We ran vdW-DF-C09 calculations in SIESTA for 7 crystals that contain barium. The table gives the resulting volume per atom and maximum atomic spin moment for each of them.

```
crystal,volume per atom (Å³),max. spin moment of an atom (μB)
BaFeCO2 (P4/mmm),12.426,1.992
Ba2TaRuO6 (Fm-3m),13.145,0.624
Ba2ZrRuO6 (P4/mmm),13.715,0.209
Ba2RuPbO6 (P4/mmm),14.829,1.678
Ba2Fe2S2OF2 (I4/mmm),17.361,3.361
BaMnIrAs2 (I-4m2),20.570,2.567
BaMnAsCl (Cm),27.690,4.119
```

- The largest volume per atom belongs to BaMnAsCl and the smallest volume per atom to BaFeCO2, with 27.690 Å³ and 12.426 Å³ respectively.
- There is a general tendency for a larger maximum atomic spin moment to come with a larger volume per atom, with some exceptions.
- An exception to this trend shows up with Ba2ZrRuO6 and BaFeCO2. Although Ba2ZrRuO6 has the larger volume per atom of the two (13.715 Å³ against 12.426 Å³), its maximum atomic spin moment is smaller, at 0.209 μB against 1.992 μB.
- The mean volume per atom is 13.896 Å³ among the 3 crystals that contain ruthenium and 19.512 Å³ among the rest.